# Calculated values: minimum direct gaps of crystals that contain lead

For 14 crystals that contain lead, the minimum direct gaps were computed with LDA using GPAW, and the results are given in the table. The geometries come from an earlier relaxation with rev-vdW-DF2. The chemical formula fixes the mean atomic mass, so this quantity requires no calculation.

```
crystal           mean atomic mass (u)  minimum direct gap (eV)
Pb2TeSe (P4/nmm)                155.24                      0.4
SnPbI4 (C2/m)                   138.92                      1.8
Pb8SeS7 (Fmm2)                  122.56                      0.9
SrPbPI (R3m)                    113.17                      1.5
SnPbSeC (R3m)                   104.22                      0.5
PbSnS2 (P4mm)                    97.51                      0.6
ZnPbSeS (P3m1)                   95.90                      1.4
SnPbO2 (Imma)                    89.48                      1.7
SnPbO2 (Pmn2_1)                  89.48                      1.7
MgPb3O4 (I4mm)                   88.74                      2.2
PbF2 (Pnma)                      81.73                      4.3
SnPbCl4 (C2/m)                   77.95                      2.5
SnPbF4 (P4/nmm)                  66.98                      3.3
BePbF4 (Pnma)                    48.70                      4.9
```

At 4.9 eV, BePbF4 has the largest minimum direct gap in the table, and Pb2TeSe, at 0.4 eV, has the smallest. Across the table, the mean atomic mass is usually lower where the minimum direct gap is larger. Compared with PbSnS2, SnPbI4 has a larger minimum direct gap (1.8 eV versus 0.6 eV) but a higher mean atomic mass (138.92 u versus 97.51 u), contrary to the general pattern. In the case of Pb8SeS7 and SnPbSeC, too, the expected relation does not hold. The minimum direct gap of Pb8SeS7 is larger (0.9 eV versus 0.5 eV for SnPbSeC), but the mean atomic mass of Pb8SeS7 is higher (122.56 u versus 104.22 u). Separating the 3 crystals that contain fluorine from the rest gives mean minimum direct gap values of 4.2 eV and 1.4 eV respectively.